# Computed effective electron mass, effective hole mass and band gap for crystals that contain indium

Below are calculated values for 8 crystals that contain indium. The table gives the effective electron mass, effective hole mass and band gap, computed with optB88-vdW in VASP 6.6.1. The crystal structures were relaxed beforehand with another method, PBE+D3(BJ). The formula alone gives the mean atomic mass. No calculation was needed for it.

\begin{tabular}{lrrrrr}
\hline
crystal & structure & electron mass (mₑ) & mean atomic mass (u) & hole mass (mₑ) & band gap (eV) \\
\hline
GaInSe2 & P6\_3mc & 0.068 & 86 & 0.113 & 0.3 \\
In2SeS & P-6m2 & 0.087 & 85 & 0.145 & 0.4 \\
Ga7InSe8 & P3m1 & 0.089 & 77 & 0.159 & 0.5 \\
In2SeS & P6\_3mc & 0.096 & 85 & 0.175 & 0.5 \\
GaInSeS & P-6m2 & 0.118 & 74 & 0.339 & 0.5 \\
Ga3InSe2S2 & P3m1 & 0.133 & 68 & 0.274 & 0.8 \\
GaInS2 & P6\_3mc & 0.154 & 62 & 0.288 & 0.9 \\
AlInS3 & Cm & 0.404 & 48 & 0.773 & 1.0 \\
\hline
\end{tabular}

The effective electron mass and the band gap tend to rise together. A larger effective electron mass usually comes with a larger band gap. The band gap ranges from 0.3 eV for GaInSe2 to 1.0 eV for AlInS3.